## Crystals of space group P2_1/m and their band gaps

This section reports the band gaps of 9 crystals of space group P2_1/m. The values were computed at the HSE06 level using VASP 6.6.1. The geometries used here come from an earlier relaxation with r2SCAN. Mean atomic masses are taken from the formula of each crystal.

| crystal | band gap (eV) | mean atomic mass (u) |
|---|---|---|
| GeSn2N4 | 1.89 | 52 |
| CoNiSi2 | 0.00 | 43 |
| SiGeSn2 | 0.52 | 85 |
| In6Se7 | 0.50 | 96 |
| BaTiO3 | 5.63 | 47 |
| SiGe2P4 | 0.19 | 42 |
| TaNbO5 | 3.62 | 51 |
| TaVO5 | 2.97 | 45 |
| SiGe2Sb4 | 0.00 | 94 |

The mean band gap is 4.07 eV for the 3 crystals that contain oxygen. It is 0.52 eV for all other crystals in the table. In this table, the mean atomic mass and the band gap show no clear relation.